Crystals of space group P-31m: lattice parameter c and volume per atom

Listed here are 10 crystals of space group P-31m together with their lattice parameter c and volume per atom. The calculations used CHGNet 0.3.0 as implemented in the chgnet package. Only the mean atomic mass is not calculated. It is fixed by the formula.

| crystal | mean atomic mass (u) | c (Å) | volume per atom (Å³) |
|---|---|---|---|
| Hf6O | 155 | 5.123 | 19.587 |
| Ta2N | 125 | 4.921 | 13.461 |
| Sn6O | 104 | 5.325 | 24.769 |
| PbSb2O6 | 61 | 5.440 | 15.171 |
| BaSb2O6 | 53 | 5.775 | 16.238 |
| SrSb2O6 | 47 | 5.378 | 14.902 |
| Ti6O | 43 | 4.825 | 15.526 |
| CaSb2O6 | 42 | 5.074 | 13.835 |
| Li2ZrF6 | 24 | 4.708 | 11.677 |
| NiP2O6 | 24 | 4.452 | 8.661 |

As a rule, the entries with a larger volume per atom are also those with a higher mean atomic mass. Ti6O and Ta2N go against this: Ti6O has the larger volume per atom of the two (15.526 Å³ against 13.461 Å³), yet its mean atomic mass is lower, 43 u against 125 u. In CaSb2O6 13.835 Å³, SrSb2O6 14.902 Å³, BaSb2O6 16.238 Å³, only one element changes, going down a group, and the volume per atom increases every time. Sn6O and NiP2O6 mark the two ends of the range in volume per atom, with 24.769 Å³ and 8.661 Å³.